The data cover 10 strontium-doped crystals. For each one the table gives the distance to the site's neighbours and change in volume per atom. We calculated them with r2SCAN, using VASP.

\begin{tabular}{lrrrr}
\hline
crystal & crystal structure & defect & mean distance to neighbours (Å) & change in volume (\%) \\
\hline
BaPtP & P2\_13 & Sr-doped, cell of 24 atoms & 3.664 & -0.9 \\
KCrS2 & R-3m & Sr-doped, cell of 28 atoms & 3.013 & 0.4 \\
BaB6 & Pm-3m & Sr-doped, cell of 56 atoms & 3.126 & -0.7 \\
RbZn4As3 & P4/mmm & Sr-doped, cell of 32 atoms & 3.873 & -2.3 \\
Y3Sc4N7 & R3m & Sr-doped, cell of 42 atoms & 2.530 & 1.0 \\
BaFe2AsP & I4mm & Sr-doped, cell of 25 atoms & 3.629 & -1.3 \\
BaCu2O2 & I4\_1/amd & Sr-doped, cell of 30 atoms & 2.634 & -1.9 \\
LaY3Se4 & Pm-3m & Sr-doped, cell of 32 atoms & 2.916 & 0.3 \\
YScInN3 & P3m1 & Sr-doped, cell of 24 atoms & 2.477 & 4.0 \\
La2TaNbO8 & C2 & Sr-doped, cell of 24 atoms & 2.563 & 0.6 \\
\hline
\end{tabular}

The largest change in volume per atom belongs to Sr-doped YScInN3 (4.0 %). The smallest change in volume per atom belongs to Sr-doped RbZn4As3 (-2.3 %). Crystals with a larger change in volume per atom mostly have a smaller distance to the site's neighbours. There are exceptions. Compare Sr-doped BaB6 and Sr-doped BaCu2O2. Sr-doped BaB6 has the larger change in volume per atom, -0.7 % against -1.9 %. But its distance to the site's neighbours is larger, 3.126 Å against 2.634 Å. Mean change in volume per atom: 1.8 % for the 3 crystals that contain yttrium, -0.9 % for the others.